Using SevenNet with SevenNet-0, we computed the change in volume per atom and distance to the site's neighbours for a set of 13 point defects in crystals that contain oxygen, listed in the table that follows.

| crystal | crystal structure | defect | change in volume (%) | mean distance to neighbours (Å) |
|---|---|---|---|---|
| AlHO2 | Pnma | 25% Mg | 6.869 | 2.077 |
| ScZnAlO4 | R3m | Sn-doped, cell of 28 atoms | 4.286 | 2.082 |
| Ga3InCd2O8 | R-3m | Cl-doped, cell of 28 atoms | 4.278 | 2.556 |
| MgZnO2 | R-3m | Au-doped, cell of 28 atoms | 3.596 | 2.360 |
| SnO2 | rutile | 3.12% Se | 3.103 | 2.458 |
| Ba2HfRuO6 | Fm-3m | 16.7% N | 2.276 | 2.095 |
| YVO4 | I4_1/a | Ta-doped, cell of 24 atoms | 1.379 | 1.882 |
| CeO2 | fluorite | Nd-doped, cell of 24 atoms | 0.953 | 2.443 |
| MgO | rock salt | Cu-doped, cell of 54 atoms | 0.072 | 2.158 |
| LaYAl2O6 | Imm2 | Si-doped, cell of 40 atoms | −0.533 | 1.821 |
| CdSnO3 | Pnma | Ga-doped, cell of 40 atoms | −0.570 | 2.500 |
| CdO | rock salt | Cu-doped, cell of 32 atoms | −1.351 | 2.243 |
| Ba2SrSn3O9 | P4/mmm | V-doped, cell of 30 atoms | −2.066 | 1.987 |

Cl-doped Ga3InCd2O8 stands out with the largest distance to the site's neighbours in the table (2.556 Å), and Si-doped LaYAl2O6 has the smallest distance to the site's neighbours (1.821 Å). Across this set, knowing the distance to the site's neighbours of a crystal says little about its change in volume per atom. Close in distance to the site's neighbours (2.077 Å and 2.095 Å), AlHO2 with 25% Mg and Ba2HfRuO6 with 16.7% N still end up well apart in change in volume per atom (6.869 % and 2.276 %). Of all the crystals, 3 contain cadmium. Their mean distance to the site's neighbours is 2.433 Å, against 2.136 Å for the remaining ones.